Calculated minimum direct gaps for 8 crystals of space group Cmmm are tabulated here. Method: PBE+rVV10L, program: VASP 6.6.1. The crystal structures had been relaxed with PBE before these calculations. The mean atomic mass is not a calculated result. It follows from the formula.

<table>
<tr><th>crystal</th><th>mean atomic mass (u)</th><th>minimum direct gap (eV)</th></tr>
<tr><td>ScGaIn2N4</td><td>50</td><td>0.505</td></tr>
<tr><td>W2MoO9</td><td>51</td><td>0.946</td></tr>
<tr><td>ScNbO4</td><td>34</td><td>2.140</td></tr>
<tr><td>Ba2SrZrTi2O9</td><td>46</td><td>2.155</td></tr>
<tr><td>Ba2SrHfTi2O9</td><td>52</td><td>2.194</td></tr>
<tr><td>Ba2SrTi2SnO9</td><td>48</td><td>2.340</td></tr>
<tr><td>Ta2O5</td><td>63</td><td>2.778</td></tr>
<tr><td>BaCaZr2O6</td><td>46</td><td>3.305</td></tr>
</table>

Of all entries, BaCaZr2O6 has the largest minimum direct gap at 3.305 eV, while ScGaIn2N4 has the smallest at 0.505 eV. Knowing the minimum direct gap of a crystal here says little about its mean atomic mass. ScNbO4 and Ba2SrZrTi2O9 have nearly the same minimum direct gap (2.140 eV and 2.155 eV), but their mean atomic mass differs clearly: 34 u against 46 u. The 4 crystals that contain barium have a mean minimum direct gap of 2.498 eV. The others average 1.592 eV.